This table holds calculated formation energy and mean nearest-neighbour distance for 13 crystals of space group P4/nmm that contain silicon. The method is SevenNet-0, and the program is SevenNet.

| crystal | formation energy (eV/atom) | mean nearest-neighbour distance (Å) |
|---|---|---|
| Th2SiGeTe2 | −0.97 | 3.08 |
| YTiSi | −0.70 | 2.79 |
| YMoSi | −0.61 | 2.72 |
| YMnSi | −0.61 | 2.60 |
| LaCoSi | −0.71 | 2.57 |
| YFeSi | −0.68 | 2.52 |
| Mn2Al2SiGe | −0.30 | 2.47 |
| PdSi | −0.47 | 2.47 |
| TiMnCo4Si2 | −0.58 | 2.44 |
| MnAlSi | −0.38 | 2.43 |
| NiSiGe | −0.29 | 2.41 |
| CoSiGe | −0.33 | 2.37 |
| NbSiC | −0.24 | 2.00 |

Crystals with a higher formation energy mostly have a smaller mean nearest-neighbour distance. Against this tendency, the formation energy of YMoSi exceeds that of LaCoSi (−0.61 eV/atom against −0.71 eV/atom), while its mean nearest-neighbour distance is larger: 2.72 Å against 2.57 Å. The mean nearest-neighbour distance is largest for Th2SiGeTe2, at 3.08 Å, and smallest for NbSiC, at 2.00 Å.